Scope: 13 crystals that contain molybdenum. Quantities: bulk modulus, minimum optical phonon frequency and shear modulus. All were calculated with PBEsol in VASP 6.6.1.

```
crystal     structure  bulk modulus (GPa)  min. optical phonon at Γ (cm⁻¹)  shear modulus (GPa)
PdMo3      Cu3Au type                 268                            164.9                  109
NbAlMoC         P-6m2                 195                             81.3                  127
Ti3Rh2Mo       P4/mmm                 200                             89.4                   59
AlMoB            Cmcm                 221                            177.8                  150
NbWMo2           Cmmm                 265                             97.9                  117
Ti2TaMo3         Cmmm                 204                             52.4                   57
Al5RhMo2       P4/mmm                 162                             93.5                   67
MoP            I4_1md                 239                            154.2                  121
NaMoO2           R-3m                 168                            191.5                   94
Ti2RuMo2       I4/mmm                 222                            126.6                  111
NbMoN2           Imm2                 358                            224.9                  217
HfNbMo2N4        P3m1                 334                             79.1                  148
BeMoO4            I-4                  83                             26.2                   27
```

- The bulk modulus ranges from 83 GPa for BeMoO4 to 358 GPa for NbMoN2.
- Crystals with a higher bulk modulus mostly have a higher shear modulus as well.
- The trend fails for PdMo3 and NbAlMoC. Of the two, PdMo3 has the higher bulk modulus, at 268 GPa against 195 GPa. Yet its shear modulus of 109 GPa is lower than the 127 GPa of NbAlMoC.
- Compare also NbWMo2 with AlMoB. The bulk modulus is higher for NbWMo2 (265 GPa) than for AlMoB (221 GPa). The shear modulus does not follow. It is lower for NbWMo2 (117 GPa) than for AlMoB (150 GPa).
- Mean bulk modulus: 288 GPa for the 4 crystals that contain niobium, 196 GPa for the rest.